The table holds calculated density and lattice parameter a. It covers 13 crystals of the Cu3Au type. The method is PBEsol+D4, and the program is GPAW. The column of mean atomic mass comes from the chemical formula alone.

```
crystal  density (g/cm³)  mean atomic mass (u)  a (Å)
Al3Cu               4.15                  36.1   3.87
AlCo3               7.80                  50.9   3.51
Ni3Si               8.21                  51.0   3.46
TiCo3               8.46                  56.2   3.53
Ti3Nb               5.87                  59.1   4.06
ScGa3               6.56                  63.5   4.01
Ti3Sn               6.36                  65.6   4.09
TiRh3              10.91                  89.1   3.79
Co3W               13.54                  90.2   3.54
In3Sb               7.60                 116.6   4.67
Rh3Ir              15.44                 125.2   3.78
Ag3Au              13.19                 130.1   4.03
Au3Pd              17.78                 174.3   4.02
```

The density ranges from 4.15 g/cm³ for Al3Cu to 17.78 g/cm³ for Au3Pd. The mean atomic masses mostly follow the densities. A crystal with a higher density usually has a higher mean atomic mass. Ni3Si and Ti3Sn are one exception to this. The density of Ni3Si is higher (8.21 g/cm³ against 6.36 g/cm³). Its mean atomic mass is lower (51.0 u against 65.6 u). Ti3Sn is less dense than Ni3Si despite heavier atoms. The reason is volume. Each atom of Ti3Sn occupies 17.13 Å³, and each atom of Ni3Si occupies 10.33 Å³.